Crystals that contain cobalt compared by mean nearest-neighbour distance, maximum zone-centre phonon frequency without LO shift and minimum optical phonon frequency

This section collects mean nearest-neighbour distance, maximum zone-centre phonon frequency without LO shift and minimum optical phonon frequency for 19 crystals that contain cobalt. The values are results of SevenNet-l3i5 calculations carried out with SevenNet.

| crystal | structure | mean nearest-neighbour distance (Å) | max. phonon at Γ, no LO shift (cm⁻¹) | min. optical phonon at Γ (cm⁻¹) |
|---|---|---|---|---|
| Sc2Zn4CoPb4 | Pmm2 | 2.84 | 220.4 | 26 |
| InCoAu | P6_3/mmc | 2.67 | 192.5 | -55 |
| TaCo2Ir | P4/mmm | 2.63 | 210.9 | 56 |
| CoCuAgIr | P3m1 | 2.63 | 284.6 | 52 |
| Hf3Co3SiGe2 | P-6 | 2.53 | 355.5 | 74 |
| TiNbCo4 | F-43m | 2.50 | 321.2 | 58 |
| Al2Co | Cmmm | 2.49 | 470.1 | -96 |
| CoNi2Ru | F-43m | 2.47 | 241.8 | 142 |
| Al2Co3Ni | Amm2 | 2.46 | 366.7 | -25 |
| Ga2Fe3Co3 | R-3m | 2.44 | 262.2 | 82 |
| Ga2FeCo | P2_1 | 2.42 | 270.7 | 64 |
| CrCo2Se4 | C2/m | 2.40 | 259.7 | 91 |
| Co2Ru2Si3Ge | Pm | 2.35 | 419.6 | 111 |
| FeCo6 | Cmcm | 2.32 | 373.6 | -47 |
| Sr3Fe2CoO6 | P4/mmm | 2.18 | 413.6 | 74 |
| Mg2CoGeO4 | R3m | 2.13 | 609.9 | -83 |
| La2FeCoO6 | P4/mmm | 2.10 | 609.6 | -25 |
| Ca6Ti2ZnCoO12 | R32 | 2.09 | 664.9 | 82 |
| FeCoB2 | I-4m2 | 1.96 | 638.9 | 142 |

At the upper end of the mean nearest-neighbour distance column stands Sc2Zn4CoPb4 with 2.84 Å. At the lower end stands FeCoB2 with 1.96 Å. The maximum zone-centre phonon frequency without LO shift and the mean nearest-neighbour distance tend to move in opposite directions: a higher maximum zone-centre phonon frequency without LO shift usually comes with a smaller mean nearest-neighbour distance. An exception is found in Hf3Co3SiGe2 and CrCo2Se4. The maximum zone-centre phonon frequency without LO shift is 355.5 cm⁻¹ for Hf3Co3SiGe2 and 259.7 cm⁻¹ for CrCo2Se4, so Hf3Co3SiGe2 has the higher maximum zone-centre phonon frequency without LO shift, while its mean nearest-neighbour distance, 2.53 Å, is larger than that of CrCo2Se4, 2.40 Å. The comparison of CoCuAgIr with CoNi2Ru also runs against the tendency. Although the maximum zone-centre phonon frequency without LO shift of CoCuAgIr is higher (284.6 cm⁻¹ against 241.8 cm⁻¹), its mean nearest-neighbour distance of 2.63 Å is larger than the 2.47 Å found for CoNi2Ru. In the table of phonon frequencies, a negative value stands for an imaginary frequency. Where one appears, the structure is not stable in this form.